The table lists the band gaps of 9 crystals that contain arsenic, calculated with HSE06@PBE in GPAW. The structures were relaxed beforehand with PBE, a different method. The mean atomic mass column is derived from the formula, not computed.

```json
[
  {"crystal": "Ag3AsSe3", "structure": "R3c", "mean atomic mass (u)": 90.78, "band gap (eV)": 1.50},
  {"crystal": "Al3BAs4", "structure": "P-4m2", "mean atomic mass (u)": 48.93, "band gap (eV)": 1.60},
  {"crystal": "Cs6InAs3", "structure": "P2_1/m", "mean atomic mass (u)": 113.70, "band gap (eV)": 1.16},
  {"crystal": "CaNbAsO6", "structure": "P312", "mean atomic mass (u)": 33.77, "band gap (eV)": 4.11},
  {"crystal": "SbAs3Te5Se", "structure": "Cm", "mean atomic mass (u)": 106.35, "band gap (eV)": 0.57},
  {"crystal": "CsBa2AsCl2", "structure": "P-6m2", "mean atomic mass (u)": 92.23, "band gap (eV)": 1.67},
  {"crystal": "Al5Sb2As2P", "structure": "Cm", "mean atomic mass (u)": 55.92, "band gap (eV)": 1.57},
  {"crystal": "AlGa2In3AsP5", "structure": "P1", "mean atomic mass (u)": 61.72, "band gap (eV)": 1.44},
  {"crystal": "Al2Ga2AsP3", "structure": "Pm", "mean atomic mass (u)": 45.16, "band gap (eV)": 2.05}
]
```

Band gap and mean atomic mass mostly run opposite: a larger band gap usually comes with a lower mean atomic mass. Not all crystals follow this. CsBa2AsCl2 has a larger band gap than Al5Sb2As2P (1.67 eV against 1.57 eV) but a higher mean atomic mass (92.23 u against 55.92 u).